## Calculated band gaps for crystals that contain zinc

This brief covers 10 crystals that contain zinc. Their band gaps were calculated with PBE, run in SIESTA. All structures were relaxed with PBEsol before these calculations. Unlike the other columns, the mean atomic mass comes from the formula alone.

```
crystal        structure  band gap (eV)  mean atomic mass (u)
Mg3ZnF8             Cmmm            5.9                    24
MgSc4ZnO8          F-43m            3.7                    28
Mg2ZnO3            P-3m1            3.2                    27
MgZn3O4             P3m1            1.4                    36
ZnSe2               Pa-3            0.9                    74
SrZn3Cu2          P6/mmm            0.0                    68
ZnPtGe2             Pnnm            0.0                   101
Ca2ZnAg             Amm2            0.0                    63
Ca6Ti2ZnCoO12        R32            0.0                    30
Zn2Hg2TeSe3           Pm            0.0                   112
```

Crystals that contain magnesium (4 in the table) average 3.6 eV in band gap, and the rest 0.1 eV. Where the band gap is larger, the mean atomic mass is mostly lower. ZnSe2 and Ca6Ti2ZnCoO12 run against this: ZnSe2 has the larger band gap (0.9 eV against 0.0 eV), yet its mean atomic mass is higher, 74 u against 30 u.

As a rule, band gaps from PBE come out smaller than measured.